**A comparison of change in volume per atom, distance to the site's neighbours and substitution energy across point defects in crystals that contain oxygen**

Calculations with MACE-MPA-0 in MACE provide the change in volume per atom, distance to the site's neighbours and substitution energy of 10 point defects in crystals that contain oxygen, which are set out in the table below.

```
crystal,crystal structure,defect,change in volume (%),mean distance to neighbours (Å),substitution energy (eV)
Si2N2O,Cmc2_1,"H-doped, cell of 60 atoms",0.4,1.68,5.4
MgHfSi2O7,C2,"Al-doped, cell of 33 atoms",0.4,1.79,0.9
SiO2,P4_2/mnm,"Al-doped, cell of 24 atoms",1.1,1.88,0.5
MgZnO2,P3m1,"Ga-doped, cell of 32 atoms",0.7,1.91,-0.2
Zr3HfO8,Amm2,"Nb-doped, cell of 24 atoms",-1.5,1.93,2.4
ZrHf3O8,Pmm2,"Nb-doped, cell of 24 atoms",-0.3,1.95,2.9
Li2Al3AgO6,C2/m,"Zn-doped, cell of 36 atoms",2.8,2.10,4.1
ScAl2InO6,R3,"Cd-doped, cell of 40 atoms",5.5,2.26,6.2
Sc2O3,C2/m,"Se-doped, cell of 45 atoms",3.1,2.53,5.8
La2O3,P-3m1,"Cd-doped, cell of 45 atoms",0.5,2.70,6.1
```

- The highest substitution energy in the table is found for Cd-doped ScAl2InO6, namely 6.2 eV, and the lowest for Ga-doped MgZnO2, namely -0.2 eV.
- In most cases, a crystal whose substitution energy is higher than that of another also has the larger distance to the site's neighbours of the two, though some pairs depart from this pattern.
- H-doped Si2N2O runs against this tendency: its substitution energy of 5.4 eV is higher than that of Ga-doped MgZnO2 (-0.2 eV), yet its distance to the site's neighbours, 1.68 Å, is smaller than the 1.91 Å found for Ga-doped MgZnO2.